In this table you will find 8 crystals of space group P6_3/mmc. I computed their bulk modulus and elastic constant C44 with SevenNet-l3i5, running SevenNet 0.13.0.

| crystal | bulk modulus (GPa) | C44 (GPa) |
|---|---|---|
| VMn2 | 243.05 | 70.64 |
| Ti3AlN2 | 193.97 | 88.48 |
| Hf4AlN3 | 175.13 | 74.58 |
| Ti3InN2 | 174.67 | 60.91 |
| TiCuSb | 133.17 | 43.66 |
| GaInCd2O5 | 130.03 | 22.75 |
| LiBiO2 | 82.57 | 3.24 |
| GaCuS2 | 66.39 | 4.51 |

The bulk modulus ranges from 66.39 GPa for GaCuS2 up to 243.05 GPa for VMn2. As a rough rule, the higher the elastic constant C44, the higher the bulk modulus, with some exceptions. I would point to Ti3AlN2 and VMn2 as a case that goes against this. Although Ti3AlN2 has the higher elastic constant C44 (88.48 GPa, compared with 70.64 GPa), its bulk modulus (193.97 GPa) is lower than that of VMn2 (243.05 GPa).